### Minimum direct gaps for a set of crystals of four elements

For 13 crystals of four elements, the minimum direct gaps were calculated with HSE06@PBE, using GPAW, and are collected in the table that follows. It should be mentioned that the crystal structures had been relaxed with r2SCAN before these values were calculated. The mean atomic mass requires no calculation of the kind described above, since it is fixed by the formula.

| crystal | structure | minimum direct gap (eV) | mean atomic mass (u) |
|---|---|---|---|
| ZnCd3Se2S2 | P3m1 | 1.521 | 78.1 |
| LaLu2YO6 | Pm | 5.367 | 67.4 |
| CaHf2SnO6 | Amm2 | 4.398 | 61.2 |
| Zn2Cd3Sn3O8 | C2 | 1.651 | 59.5 |
| Ba2CaWO6 | I4/m | 4.729 | 59.5 |
| SrZr2PbO6 | Amm2 | 5.071 | 57.3 |
| BaSrZr2O6 | Cmcm | 5.277 | 50.3 |
| La2YAlO6 | P4/mmm | 3.776 | 49.0 |
| LiTaTeO6 | Imma | 4.823 | 45.7 |
| ZrTeH2O6 | R-3 | 5.046 | 31.7 |
| Mg2SiGeO6 | Cm | 2.514 | 24.5 |
| CaMgNF | I-4m2 | 2.198 | 24.3 |
| NaCNO | R3m | 6.132 | 16.3 |

No consistent connection between the minimum direct gap and the mean atomic mass can be discerned in these data. The crystals SrZr2PbO6 and ZrTeH2O6 have nearly the same minimum direct gap (5.071 eV and 5.046 eV) but clearly different mean atomic masses (57.3 u and 31.7 u).